Crystals that contain tin: calculated formation energy, minimum direct gap and volume per atom

The values of formation energy, minimum direct gap and volume per atom below were calculated, not measured. They cover 13 crystals that contain tin and were obtained with PBE+D3(BJ) in the unnamed plane-wave code.

| crystal | formation energy (eV/atom) | minimum direct gap (eV) | volume per atom (Å³) |
|---|---|---|---|
| HfSn2Se3S3 (P3m1) | −0.797 | 1.149 | 23.75 |
| ZrSn2Se3S3 (P3m1) | −0.800 | 1.087 | 23.74 |
| ZrSn2SeS5 (P3m1) | −0.886 | 1.094 | 22.81 |
| Sn5Se3S7 (P3m1) | −0.484 | 0.840 | 23.44 |
| Hf2SnSe6 (P-3m1) | −1.004 | 0.966 | 24.82 |
| MgSnO2 (Imma) | −1.801 | 1.805 | 16.40 |
| Sn3Se4S2 (P-3m1) | −0.418 | 0.912 | 24.54 |
| Sn3SeS5 (P3m1) | −0.509 | 1.199 | 23.05 |
| TiSn2Se3S3 (P3m1) | −0.688 | 0.334 | 22.68 |
| ZnSnO2 (P2_1/m) | −1.219 | 1.512 | 15.05 |
| MgZnSn2O4 (P4/nmm) | −1.522 | 1.592 | 14.69 |
| CdSnO2 (P2_1/m) | −1.125 | 1.020 | 17.12 |
| Sn2SeS3 (Pm) | −0.494 | 0.807 | 23.41 |

For the minimum direct gap, TiSn2Se3S3 marks the low end of the table and MgSnO2 the high end. Crystals with a higher formation energy mostly have a smaller minimum direct gap. The tendency does not hold for Sn3SeS5 and Hf2SnSe6. Sn3SeS5 has a higher formation energy (−0.509 eV/atom vs. −1.004 eV/atom). Its minimum direct gap is nonetheless larger (1.199 eV vs. 0.966 eV). A further exception is HfSn2Se3S3 compared with CdSnO2. The formation energy of HfSn2Se3S3 is higher: −0.797 eV/atom versus −1.125 eV/atom. Its minimum direct gap is still larger: 1.149 eV versus 1.020 eV. For the 9 crystals that contain selenium, the mean minimum direct gap is 0.932 eV. For the rest it is 1.482 eV.